Listed are 10 single layers with their band gap and electron affinity, each calculated with PBE in VASP.

| crystal | band gap (eV) | electron affinity (eV) |
|---|---|---|
| TiW2Se5S | 0.5 | 5.1 |
| BiSb5Se9 | 0.5 | 5.0 |
| CrS2 | 0.9 | 4.9 |
| YGeSbSe4 | 1.2 | 4.6 |
| LiGaCl4 | 3.3 | 4.5 |
| GaGeTe | 0.7 | 4.3 |
| LiAlBr4 | 3.2 | 3.6 |
| Ga2NCl | 2.1 | 3.6 |
| AsN | 1.9 | 3.2 |
| AlHSO | 3.6 | 2.1 |

A larger band gap mostly goes with a smaller electron affinity. The tendency does not hold for LiGaCl4 and AsN: the band gap of LiGaCl4 is larger (3.3 eV against 1.9 eV), but its electron affinity, 4.5 eV, is larger than that of AsN, 3.2 eV. For the 3 crystals that contain selenium, the band gap averages 0.7 eV. The remaining crystals average 2.2 eV.